What follows is a table of minimum direct gaps for 7 crystals of space group P4/mmm, computed with GPAW at the PBE level. No calculation is needed for the mean atomic mass, which is obtained from the composition given by the formula.

```
crystal	mean atomic mass (u)	minimum direct gap (eV)
MgZrAl2O6	26.5	2.63
SrTiAl2O6	28.5	0.84
TiCd2SiO6	39.7	0.28
BaZr2SnO6	53.4	3.11
RbZr2BiO6	57.3	2.61
NaSnBr2F	64.1	0.60
Cs2GePbBr6	102.5	1.04
```

The minimum direct gap is largest for BaZr2SnO6, with 3.11 eV, and smallest for TiCd2SiO6, with 0.28 eV. In this table, the minimum direct gap and the mean atomic mass show no clear relation to each other.